Here are calculated values for 7 crystals that contain sulfur, covering effective electron mass, band gap and effective hole mass, obtained with revPBE using GPAW 26.7.0. These calculations start from structures that had already been relaxed with PBEsol. The mean atomic mass in the table is not a calculated result but follows directly from the formula.

```
crystal	structure	mean atomic mass (u)	electron mass (mₑ)	band gap (eV)	hole mass (mₑ)
Cd6TeSe4S	Cm	95.8	0.081	0.58	0.2
Zn2CdS3	I-4m2	56.6	0.170	1.80	0.4
HfSO	P2_13	75.5	0.920	2.91	0.6
ZrSO	P2_13	46.4	0.969	2.50	0.6
ZrTi3SO7	Cm	31.6	1.611	1.79	2.1
ZrTi3S4O4	Cm	35.6	1.529	1.07	2.3
Li2SO4	Cmcm	15.7	0.673	6.51	2.3
```

There is a general tendency for the mean atomic mass to be lower where the effective hole mass is larger, with some exceptions. This does not hold for HfSO and Zn2CdS3: the effective hole mass of HfSO is larger (0.6 mₑ compared with 0.4 mₑ), but its mean atomic mass is higher, 75.5 u against 56.6 u.

One thing to bear in mind is that revPBE usually gives band gaps that are smaller than measured.